Lithium vacancies in crystals that contain oxygen: computed defect formation energy and maximum atomic spin moment

Below you find the defect formation energy and maximum atomic spin moment for 11 lithium vacancies in crystals that contain oxygen. The numbers are calculated values. We used r2SCAN in the unnamed code.

| crystal | crystal structure | defect | defect formation energy (eV) | max. spin moment of an atom (μB) |
|---|---|---|---|---|
| NaLiTaNbO6 | R3 | Li vacancy, cell of 39 atoms | 5.94 | 0.1 |
| Li2SiO3 | Cmc2_1 | Li vacancy, cell of 47 atoms | 5.70 | 0.2 |
| LiNbO3 | R3c | Li vacancy, cell of 39 atoms | 5.62 | 0.1 |
| LiHO | – | Li vacancy, sheet, cell of 23 atoms | 5.51 | 0.1 |
| Li2ZrTeO6 | R3 | Li vacancy (site 1 of 2), cell of 39 atoms | 5.48 | 0.1 |
| NaLiNb2O6 | R3 | Li vacancy, cell of 39 atoms | 5.43 | 0.1 |
| Li3Al2GaO6 | C2/m | Li vacancy (site 1 of 2), cell of 47 atoms | 5.36 | 0.1 |
| Li3BiO4 | P2/c | Li vacancy (site 2 of 3), cell of 31 atoms | 5.29 | 0.2 |
| Li2CuWMoO8 | P1 | Li vacancy (site 1 of 2), cell of 25 atoms | 4.98 | 0.7 |
| LiRuBi2O6 | P2_1/c | Li vacancy, cell of 39 atoms | 3.81 | 1.6 |
| Li4Nb3Mn3Te2O16 | Cm | Li vacancy (site 1 of 4), cell of 27 atoms | 2.31 | 4.1 |

In most cases a larger maximum atomic spin moment goes with a lower defect formation energy. The tendency does not always hold. For the Li vacancy in Li2SiO3 the maximum atomic spin moment is 0.2 μB, for the Li vacancy in NaLiNb2O6 it is 0.1 μB. The defect formation energy of the Li vacancy in Li2SiO3 is 5.70 eV, which is higher than the 5.43 eV of the Li vacancy in NaLiNb2O6. The defect formation energy spans a range from 2.31 eV for the Li vacancy in Li4Nb3Mn3Te2O16 to 5.94 eV for the Li vacancy in NaLiTaNbO6. The defects are neutral. Their energies are for atoms exchanged with the pure elements.